## Calculated electron affinity, band gap and surface energy relative to the bulk and H2 of films with (10-10) faces

Below we give the electron affinity, band gap and surface energy relative to the bulk and H2 for 6 films with (10-10) faces, as calculated with PBEsol in GPAW.

| crystal | crystal structure | film | electron affinity (eV) | band gap (eV) | surface energy against bulk and H2 (J/m²) |
|---|---|---|---|---|---|
| SiC(10-10) | P6_3mc | 10.7 Å, H-capped | 2.52 | 2.45 | -0.02 |
| Ge(10-10) | R-3 | 3.6 Å, H-capped | 3.16 | 2.23 | 0.32 |
| SnC(10-10) | wurtzite | 9.2 Å, H-capped | 2.61 | 1.88 | -0.17 |
| Si(10-10) | P6_3/mmc | 10.0 Å, H-capped | 3.82 | 0.70 | 0.19 |
| SiSn(10-10) | P-3m1 | 11.0 Å, H-capped | 3.79 | 0.67 | 0.28 |
| SiGe(10-10) | wurtzite | 13.5 Å, H-capped | 3.69 | 0.62 | 0.25 |

- Si(10-10) has the largest electron affinity in the table (3.82 eV), and SiC(10-10) has the smallest electron affinity (2.52 eV).
- A larger electron affinity mostly goes with a smaller band gap in this set.
- Si(10-10) and SiGe(10-10) illustrate a departure: the electron affinity is 3.82 eV for Si(10-10) and 3.69 eV for SiGe(10-10), but the band gap of Si(10-10) (0.70 eV) is larger than that of SiGe(10-10) (0.62 eV).